## Crystals of space group I4_1/a: lattice parameter c and mean nearest-neighbour distance

The table lists the lattice parameter c and mean nearest-neighbour distance of 10 crystals of space group I4_1/a, calculated with CHGNet 0.3.0 in the chgnet package.

```
crystal,c (Å),mean nearest-neighbour distance (Å)
LuBiO4,11.12,2.107
HfNbO4,10.43,2.056
LaNbO4,11.71,1.999
Li4HN,9.85,1.987
CaMoO4,11.56,1.921
ZrGeO4,10.72,1.858
GeSnO4,10.85,1.856
HfGeO4,10.62,1.848
LuVO4,11.13,1.848
SnSiO4,10.78,1.748
```

LuBiO4 has the largest mean nearest-neighbour distance in the table (2.107 Å), and SnSiO4 has the smallest (1.748 Å). Mean nearest-neighbour distance and lattice parameter c show no clear relation in this table.